The mean nearest-neighbour distance, density and maximum atomic spin moment below are computed values. We got them with PBE in VASP 6.6.1, for 6 crystals of space group Pm that contain arsenic.

```
crystal     mean nearest-neighbour distance (Å)  density (g/cm³)  max. spin moment of an atom (μB)
MnCoSb2As2                                2.443              7.5                              2.29
Fe3Ni3AsP2                                2.272              7.7                              1.87
Fe3Co3AsP2                                2.254              7.8                              2.13
Fe3Ir3AsP2                                2.293             12.2                              2.47
Fe3Rh3AsP2                                2.349              8.7                              2.41
V3In3As8                                  2.480              5.3                              0.46
```

Now compare the density with the maximum atomic spin moment. A higher density mostly comes with a larger maximum atomic spin moment. Here's an exception. The density of Fe3Ni3AsP2, 7.7 g/cm³, is higher than the 7.5 g/cm³ of MnCoSb2As2. Even so, the maximum atomic spin moment of Fe3Ni3AsP2 is smaller: 1.87 μB, where MnCoSb2As2 has 2.29 μB.